# Crystals that contain yttrium: minimum direct gaps

For 14 crystals that contain yttrium, I computed the minimum direct gaps with Quantum ESPRESSO at the LDA level, and the results are collected in the following table. The crystal structures were relaxed beforehand with a different method, PBEsol. I obtained the mean atomic mass from the formula, not from the calculations.

```
crystal            mean atomic mass (u)  minimum direct gap (eV)
Li4YTaO6 (C2)                     32.80                    3.939
Li4YSbO6 (C2)                     27.87                    3.745
YTaGe2O8 (I-4m2)                  45.26                    3.562
Li4YNbO6 (C2)                     25.46                    3.465
La3Y3TaNbO14 (P1)                 53.70                    3.307
Ba2YNbO6 (Fm-3m)                  55.25                    3.016
Li4YVO6 (C2)                      21.97                    1.858
Y2Sc2GaN5 (R3m)                   40.75                    1.036
YIn2N3 (P-3m1)                    60.09                    0.992
La3Y3TaNbS14 (P1)                 63.92                    0.976
Y2Ni2SiTe (R3m)                   75.15                    0.719
YSc2InN4 (I4/mmm)                 43.71                    0.589
Y2Pd2SiTe (R3m)                   91.06                    0.495
RbYCdN2 (P222)                    62.96                    0.326
```

Crystals with a larger minimum direct gap mostly have a lower mean atomic mass. Compared with Li4YVO6, YTaGe2O8 has a larger minimum direct gap, 3.562 eV against 1.858 eV. Its mean atomic mass, however, is higher: 45.26 u for YTaGe2O8 and 21.97 u for Li4YVO6.